HSE06@PBE calculations performed in GPAW provide the band gap, electron affinity and ionisation energy of the 14 films that contain selenium collected here. The crystal structures used here had previously been relaxed with LDA.

```
crystal,crystal structure,film,band gap (eV),electron affinity (eV),ionisation energy (eV)
MgHgSe2(11-20),P3m1,6.4 Å,2.6,3.708,6.265
Ag2Se(100),Cmcm,6.8 Å,1.8,3.894,5.743
K2Se3(110),Cmc2_1,6.0 Å,2.3,2.466,4.763
MgZnSe2(11-20),R3m,6.1 Å,3.3,3.108,6.428
Pb2TeSe(11-20),R-3m,8.8 Å,1.3,3.608,4.904
K2Se(111),antifluorite,17.2 Å,3.0,1.056,4.019
Cd2SeS(100),Pmn2_1,4.2 Å,3.2,3.406,6.565
Mg2SeS(11-20),R3m,10.1 Å,3.9,2.894,6.831
PbSe(110),rock salt,4.4 Å,2.1,3.045,5.133
GaTlSe2(100),I4/mcm,15.6 Å,1.0,4.825,5.783
LiBSe2(11-20),P3m1,7.0 Å,2.3,3.002,5.298
LiSbSe2(010),Cm,5.6 Å,0.5,4.218,4.753
Zn2CdSe3(11-20),P3m1,8.1 Å,2.7,3.588,6.296
ZnCdSe2(11-20),R3m,4.1 Å,3.0,3.294,6.340
```

A higher ionisation energy is, for most entries, accompanied by a larger band gap. The trend does not hold for GaTlSe2(100) and K2Se(111). Although the ionisation energy of GaTlSe2(100), 5.783 eV, is higher than that of K2Se(111), 4.019 eV, the band gap of GaTlSe2(100) (1.0 eV) is smaller than that of K2Se(111) (3.0 eV).